Computed ionisation energy, electron affinity and minimum direct gap of films that contain gallium

Each row is one of 16 films that contain gallium. The columns hold ionisation energy, electron affinity and minimum direct gap. The values come from PBE calculations run in GPAW with local orbitals.

| crystal | crystal structure | film | ionisation energy (eV) | electron affinity (eV) | minimum direct gap (eV) |
|---|---|---|---|---|---|
| AlGaIn2As4(010) | Cm | 4.2 Å | 5.1 | 3.398 | 1.90 |
| GaCuSeS(11-20) | P3m1 | 3.9 Å | 5.1 | 3.405 | 1.69 |
| Ga2In3As5(010) | Cm | 4.2 Å | 5.0 | 3.474 | 1.82 |
| AlGaBiSb(11-20) | R3m | 4.5 Å | 4.5 | 3.489 | 1.36 |
| Ga5Sb2As3(100) | C2 | 18.8 Å | 4.2 | 3.533 | 0.71 |
| GaAs(11-20) | wurtzite | 8.1 Å | 5.1 | 3.651 | 1.47 |
| GaSb(110) | zinc blende | 4.4 Å | 4.6 | 3.651 | 1.38 |
| AlGa2Sb3(100) | Imm2 | 8.8 Å | 4.5 | 3.707 | 0.89 |
| GaInSbAs(11-20) | R3m | 8.8 Å | 4.6 | 3.771 | 0.85 |
| GaAlSb2(11-20) | R3m | 8.8 Å | 4.5 | 3.772 | 1.08 |
| Ga4TeSe5(010) | – | 12 Å, Te at the surface | 4.9 | 3.815 | 1.22 |
| GaIn2Sb3(100) | I-4m2 | 9.2 Å | 4.4 | 3.824 | 0.55 |
| LiGaS2(11-20) | R3m | 9.0 Å | 5.8 | 3.889 | 2.00 |
| Ga4Se5S(010) | – | 12 Å, S at the surface | 5.3 | 4.018 | 1.27 |
| Al2GaAs3(100) | – | 10 Å, As at the surface | 5.1 | 4.224 | 1.24 |
| Ga2InSb2As(11-20) | P3m1 | 6.6 Å | 4.7 | 4.279 | 0.60 |

The minimum direct gap ranges from 0.55 eV for GaIn2Sb3(100) to 2.00 eV for LiGaS2(11-20). Where the ionisation energy is higher, the minimum direct gap is usually larger too.

Ga4Se5S(010) and Ga2In3As5(010) run against this tendency. The ionisation energy of Ga4Se5S(010) is higher, at 5.3 eV against 5.0 eV. Yet its minimum direct gap is smaller, at 1.27 eV against 1.82 eV. Ga2InSb2As(11-20) and AlGaBiSb(11-20) likewise break the pattern. The ionisation energy is higher for Ga2InSb2As(11-20) (4.7 eV) than for AlGaBiSb(11-20) (4.5 eV). The minimum direct gap of Ga2InSb2As(11-20) (0.60 eV) is still smaller than that of AlGaBiSb(11-20) (1.36 eV).